**Calculated values of lattice parameter b and lattice parameter a for crystals of space group P2/m that contain tellurium**

Using SIESTA 5.4.2, we computed the lattice parameter b and lattice parameter a of 12 crystals of space group P2/m that contain tellurium at the LDA level. The results are listed in the table.

| crystal | b (Å) | a (Å) |
|---|---|---|
| BiSbTe3 | 4.3315 | 7.51 |
| Bi4Te3Se3 | 4.2719 | 7.40 |
| BiSbTeSe2 | 4.1817 | 7.26 |
| SbAsTeSe2 | 4.0205 | 6.99 |
| ZrSnTe2Se2 | 3.8053 | 6.72 |
| Pt2TeSe3 | 3.8272 | 6.62 |
| HfTiTe2Se2 | 3.6489 | 6.28 |
| ZrSnTe4 | 3.8931 | 6.27 |
| TaBiTe4 | 3.8538 | 6.16 |
| VPtTe4 | 3.8446 | 5.77 |
| PtSnTe2S2 | 3.9145 | 5.48 |
| FePdTe2Se2 | 3.5107 | 5.34 |

The lattice parameter a ranges from 5.34 Å for FePdTe2Se2 to 7.51 Å for BiSbTe3. In general, the lattice parameter a increases with the lattice parameter b, so that a larger lattice parameter b mostly goes along with a larger lattice parameter a.

This trend is not without exceptions. PtSnTe2S2 has a larger lattice parameter b than ZrSnTe2Se2 (3.9145 Å against 3.8053 Å), yet its lattice parameter a is smaller (5.48 Å against 6.72 Å). Another deviation is found when VPtTe4 is compared with HfTiTe2Se2. The larger lattice parameter b belongs to VPtTe4 (3.8446 Å, compared with 3.6489 Å for HfTiTe2Se2), but the lattice parameter a of VPtTe4, 5.77 Å, is smaller than that of HfTiTe2Se2, 6.28 Å. A mean lattice parameter a of 7.25 Å is found for the 3 crystals that contain antimony, and one of 6.23 Å for all others. Not every crystal treated here is necessarily one that can be made, since calculations of this kind do not show this, and some exist only on paper.